# Calculated density of states near the Fermi level and degree of spin polarisation near the Fermi level of crystals that contain boron

For this exercise I calculated the density of states near the Fermi level and degree of spin polarisation near the Fermi level of 15 crystals that contain boron with PBE, running FLEUR MaX-R8.1, and collected the results in the table below. All calculations start from structures relaxed with another method, PBEsol. I did not calculate the mean atomic mass. It comes directly from the chemical formula.

\begin{tabular}{lrrrr}
\hline
crystal & structure & mean atomic mass (u) & DOS within 0.2 eV of the Fermi level (states/eV per atom) & degree of spin polarisation (\%) \\
\hline
FeNiB2 & Imma & 34.0 & 0.407 & 38 \\
MnWMoB2 & Cmmm & 71.3 & 0.473 & 8 \\
FePdB2 & Imma & 46.0 & 0.475 & 48 \\
FePtB2 & Imma & 68.1 & 0.531 & 51 \\
Mn2AlB2 & Cmmm & 31.7 & 0.537 & 16 \\
FeCoB2 & Pmn2\_1 & 34.1 & 0.607 & 67 \\
Cr3TlB4 & Pmmm & 50.5 & 0.633 & 0 \\
FePdB & Ima2 & 57.7 & 0.638 & 42 \\
Fe3NiB2 & Fmm2 & 41.3 & 0.702 & 15 \\
FeB & Pnma & 33.3 & 0.769 & 76 \\
FeB & Cmcm & 33.3 & 0.783 & 47 \\
Fe2B & I4/mcm & 40.8 & 0.783 & 15 \\
MnCoNi2B2 & Fmm2 & 42.1 & 0.829 & 5 \\
Fe2CoPtB2 & Cm & 64.6 & 0.831 & 46 \\
FeCoNi2B2 & Fmm2 & 42.3 & 0.929 & 36 \\
\hline
\end{tabular}

The highest degree of spin polarisation near the Fermi level in the table belongs to FeB (Pnma) (76 %), the lowest to Cr3TlB4 (0 %). Sorting the table by degree of spin polarisation near the Fermi level does not bring the mean atomic mass values into any recognizable order.